# Work function and mean nearest-neighbour distance of sheets that contain niobium

Here are the work function and mean nearest-neighbour distance I got for 15 sheets that contain niobium. All values were calculated in the unnamed plane-wave code with r2SCAN.

```
crystal     work function (eV)  mean nearest-neighbour distance (Å)
NbV2Mo3S12                6.15                                2.376
TaNbS4                    6.15                                2.466
NbSn3S8                   5.91                                2.529
NbMoSe4                   5.65                                2.553
TaNb3S8                   6.21                                2.463
NbTeSe                    5.30                                2.669
Nb3SnS8                   5.55                                2.491
NbMoS4                    6.20                                2.425
Nb2W2MoS10                5.99                                2.416
Nb2VMo3S12                6.17                                2.396
Ta3NbS8                   6.10                                2.469
TaNbW2S8                  6.04                                2.424
NbWTe4                    5.07                                2.745
NbSnS4                    5.77                                2.501
NbWS4                     6.07                                2.422
```

TaNb3S8 had the largest work function in the table (6.21 eV), and NbWTe4 had the smallest work function (5.07 eV). Crystals with a larger mean nearest-neighbour distance mostly had a smaller work function. This did not hold for TaNbS4 compared with Nb2W2MoS10. With a larger mean nearest-neighbour distance of 2.466 Å against 2.416 Å, TaNbS4 still had a larger work function, 6.15 eV against 5.99 eV. Taking only the 12 crystals that contain sulfur, I got a mean work function of 6.03 eV. The others gave a mean of 5.34 eV.